# Table of maximum atomic spin moment and density of states near the Fermi level for point defects in crystals that contain cobalt

All values in the table below are results of calculations with LDA in GPAW 26.7.0. They give the maximum atomic spin moment and density of states near the Fermi level of 10 point defects in crystals that contain cobalt. The geometries on which these values rest were obtained by relaxation with PBEsol.

| crystal | crystal structure | defect | max. spin moment of an atom (μB) | DOS within 0.4 eV of the Fermi level (states/eV per atom) |
|---|---|---|---|---|
| Zn2Co3 | P3m1 | 16.7% Al | 1.6 | 0.86 |
| Fe5Co3 | Im-3m | Fe vacancy (next to 8 Fe), cell of 31 atoms | 2.6 | 0.89 |
| MnCo2Sn | Heusler | 25% Ga | 3.1 | 0.56 |
| Co2Pd | P-6m2 | 25% Au | 1.9 | 1.09 |
| Co3Ir2 | P-6m2 | 25% Ni | 1.6 | 1.30 |
| Co | fcc | Co vacancy, cell of 26 atoms | 1.6 | 1.30 |
| YCo5 | P6/mmm | 10% Cu | 1.4 | 1.41 |
| FeCo | CsCl type | Rh-doped, cell of 32 atoms | 2.6 | 1.01 |
| Co2Ni3Pd | P3m1 | 16.7% Zn, −3% biaxial strain in the (0001) plane | 1.7 | 1.17 |
| TiAlCo4 | F-43m | Pb-doped, cell of 24 atoms | 0.0 | 1.35 |

A higher density of states near the Fermi level goes, as a rule, with a smaller maximum atomic spin moment. Of Co2Pd with 25% Au and Zn2Co3 with 16.7% Al, it is Co2Pd with 25% Au that has the higher density of states near the Fermi level (1.09 states/eV per atom, against 0.86 states/eV per atom for Zn2Co3 with 16.7% Al). Its maximum atomic spin moment, however, is larger: 1.9 μB against 1.6 μB. The maximum atomic spin moment ranges from 0.0 μB for Pb-doped TiAlCo4 to 3.1 μB for MnCo2Sn with 25% Ga.